Table of distance to the site's neighbours and change in volume per atom: point defects in crystals that contain silicon

The table lists distance to the site's neighbours and change in volume per atom for 8 point defects in crystals that contain silicon. All values were calculated with LDA in VASP 6.6.1.

| crystal | crystal structure | defect | mean distance to neighbours (Å) | change in volume (%) |
|---|---|---|---|---|
| SiC | wurtzite | N-doped, cell of 36 atoms | 1.90 | -0.4 |
| NbNiSi | half-Heusler | 12.5% Co | 2.40 | -0.3 |
| Co2NiSi6 | P-3m1 | Fe-doped, cell of 36 atoms | 2.28 | 0.2 |
| SiS2 | CdI2 type | 5.56% Se | 2.42 | 1.1 |
| LaSi | Pnma | 12.5% In | 2.66 | 3.1 |
| SrSi2 | P4_132 | Pb-doped, cell of 24 atoms | 2.68 | 3.7 |
| V3Si | P4_2/mmc | 16.7% Ta, +1.5% biaxial strain in the (001) plane | 2.75 | 3.7 |
| ZrPtSi2 | Pmn2_1 | 25% As | 2.87 | 8.4 |

Of all entries, ZrPtSi2 with 25% As shows the largest change in volume per atom (8.4 %) and N-doped SiC the smallest (-0.4 %). Distance to the site's neighbours and change in volume per atom tend to rise together. A larger distance to the site's neighbours usually comes with a larger change in volume per atom. NbNiSi with 12.5% Co and Fe-doped Co2NiSi6 go against this. NbNiSi with 12.5% Co has the larger distance to the site's neighbours (2.40 Å against 2.28 Å), yet its change in volume per atom is smaller: -0.3 % against 0.2 %.